## Calculated densities of states near the Fermi level of crystals of two elements

The table below lists the densities of states near the Fermi level of 9 crystals of two elements, calculated at the rSCAN level with GPAW 26.7.0. Relaxed structures from PBE served as the starting point for these calculations. The mean atomic mass is derived from the formula, not from the calculations.

| crystal | structure | mean atomic mass (u) | DOS within 0.2 eV of the Fermi level (states/eV per atom) |
|---|---|---|---|
| Zn2Al5 | C2/m | 37.95 | 0.353 |
| RuO2 | rutile | 44.36 | 0.531 |
| TeS3 | Im-3m | 55.95 | 0.578 |
| In3Cu7 | C2 | 78.93 | 0.252 |
| ScSb | rock salt | 83.36 | 0.147 |
| MoAs | Pnma | 85.44 | 0.563 |
| Ge7Pb | Pmm2 | 89.45 | 0.061 |
| LaIn3 | Cu3Au type | 120.84 | 0.499 |
| VAu4 | I4/m | 167.76 | 0.599 |

In this table there is no clear relationship between mean atomic mass and density of states near the Fermi level. For density of states near the Fermi level, the extremes are VAu4 at 0.599 states/eV per atom and Ge7Pb at 0.061 states/eV per atom, the former being the highest and the latter the lowest in the table.